For 13 crystals of space group P4/mmm, the table gives the formation energies as calculated with PBE in VASP. Unlike the other columns, the mean atomic mass is fixed by the formula alone.

```
crystal      mean atomic mass (u)  formation energy (eV/atom)
Fe2Ni9Pt                     69.6                       −0.08
Co2IrRu                     102.8                        0.09
CrWO6                        41.5                       −1.64
Hf2H4SeS                     59.0                       −0.33
Ba2TiMnO6                    47.3                       −2.62
ScZrRu6C2                    76.7                       −0.34
BaSrGe2O6                    46.6                       −2.11
Sr2ZrSnO6                    48.1                       −2.74
KGdIr2S6                     77.3                       −0.59
Ti2AlGa                      48.1                       −0.44
PrGa3Fe                      81.2                       −0.37
NaCa2Sb3O10                  39.3                       −1.75
Ga2Cu                        67.7                        0.02
```

As a tendency, crystals whose mean atomic mass is higher also have a higher formation energy. A counterexample is KGdIr2S6, whose mean atomic mass of 77.3 u is higher than the 59.0 u of Hf2H4SeS, while its formation energy, −0.59 eV/atom, is lower than the −0.33 eV/atom found for Hf2H4SeS. At the extremes of formation energy stand Co2IrRu with 0.09 eV/atom and Sr2ZrSnO6 with −2.74 eV/atom. The mean atomic mass hardly separates Ba2TiMnO6 from Ti2AlGa, at 47.3 u and 48.1 u, while the formation energy does, at −2.62 eV/atom and −0.44 eV/atom. A mean formation energy of −2.17 eV/atom holds for the 5 crystals that contain oxygen, and one of −0.26 eV/atom for the others.